For 7 films with (001) faces that contain nitrogen, the work function and density of states near the Fermi level listed in the table are results of calculations carried out with GPAW 26.7.0 at the PBE level. All crystals were first relaxed at the PBEsol level, and these structures were then used throughout.

```json
[
  {"crystal": "Ti2N(001)", "crystal structure": "I4_1/amd", "film": "11.0 Å", "work function (eV)": 3.50, "DOS within 0.2 eV of the Fermi level (states/eV per atom)": 0.601},
  {"crystal": "Ti3Nb2N5(001)", "crystal structure": "Immm", "film": "15.2 Å", "work function (eV)": 3.46, "DOS within 0.2 eV of the Fermi level (states/eV per atom)": 0.478},
  {"crystal": "TiN(001)", "crystal structure": "rock salt", "film": "10.5 Å", "work function (eV)": 2.93, "DOS within 0.2 eV of the Fermi level (states/eV per atom)": 0.415},
  {"crystal": "ZrHfN2(001)", "crystal structure": "I4_1/amd", "film": "9.0 Å", "work function (eV)": 2.16, "DOS within 0.2 eV of the Fermi level (states/eV per atom)": 0.381},
  {"crystal": "Zr2HfN3(001)", "crystal structure": "Immm", "film": "9.6 Å", "work function (eV)": 2.67, "DOS within 0.2 eV of the Fermi level (states/eV per atom)": 0.354},
  {"crystal": "ZrN(001)", "crystal structure": "rock salt", "film": "20.5 Å", "work function (eV)": 2.25, "DOS within 0.2 eV of the Fermi level (states/eV per atom)": 0.348},
  {"crystal": "HfN(001)", "crystal structure": "rock salt", "film": "13.5 Å", "work function (eV)": 2.21, "DOS within 0.2 eV of the Fermi level (states/eV per atom)": 0.277}
]
```

In most of these crystals a larger work function is matched by a higher density of states near the Fermi level, although this holds as a tendency rather than a rule. One departure from the trend concerns ZrN(001) and ZrHfN2(001). Although the work function of ZrN(001) is larger, at 2.25 eV compared with 2.16 eV, its density of states near the Fermi level is lower, 0.348 states/eV per atom against 0.381 states/eV per atom.

The largest work function in the set belongs to Ti2N(001) (3.50 eV), and the smallest to ZrHfN2(001) (2.16 eV). The 3 crystals that contain titanium have a mean work function of 3.30 eV, compared with 2.32 eV for the remainder.